**Table of calculated band gap, ionisation energy and electron affinity for films with (010) faces**

Listed below are 10 films with (010) faces together with their band gap, ionisation energy and electron affinity. Each value is the result of a rev-vdW-DF2 calculation performed in CP2K. The crystal structures used in these calculations had previously been relaxed with r2SCAN.

| crystal | crystal structure | film | band gap (eV) | ionisation energy (eV) | electron affinity (eV) |
|---|---|---|---|---|---|
| MgSiN2(010) | Pna2_1 | 9.7 Å | 2.9 | 5.74 | 2.862 |
| TaTlS3(010) | Pnma | 5.2 Å | 1.3 | 6.32 | 5.047 |
| Al2GaAsP2(010) | Imm2 | 3.9 Å | 2.1 | 5.88 | 3.825 |
| AlGa3PN3(010) | Cm | 5.0 Å | 1.3 | 5.55 | 4.259 |
| ScAl5N6(010) | C2/m | 13.2 Å | 1.0 | 4.83 | 3.839 |
| RuPSe(010) | P2_1/c | 5.9 Å | 0.2 | 5.08 | 4.859 |
| GaAlN2(010) | Cm | 6.3 Å | 2.3 | 6.02 | 3.739 |
| BaTiAg2S4(010) | I222 | 7.0 Å | 1.2 | 5.80 | 4.562 |
| Y2Si2O7(010) | P2_1/c | 16.2 Å | 4.1 | 6.65 | 2.577 |
| LiInSe2(010) | Pna2_1 | 4.2 Å | 2.2 | 6.29 | 4.110 |

- No crystal in the table exceeds the band gap of Y2Si2O7(010), which is 4.1 eV, and none falls below that of RuPSe(010), which is 0.2 eV.
- Across the table, the band gap tends to decrease as the electron affinity increases, though not in every case.
- Not every pair follows the trend, however. TaTlS3(010) has a larger electron affinity than ScAl5N6(010), with 5.047 eV compared with 3.839 eV, but its band gap of 1.3 eV is larger than the 1.0 eV of ScAl5N6(010).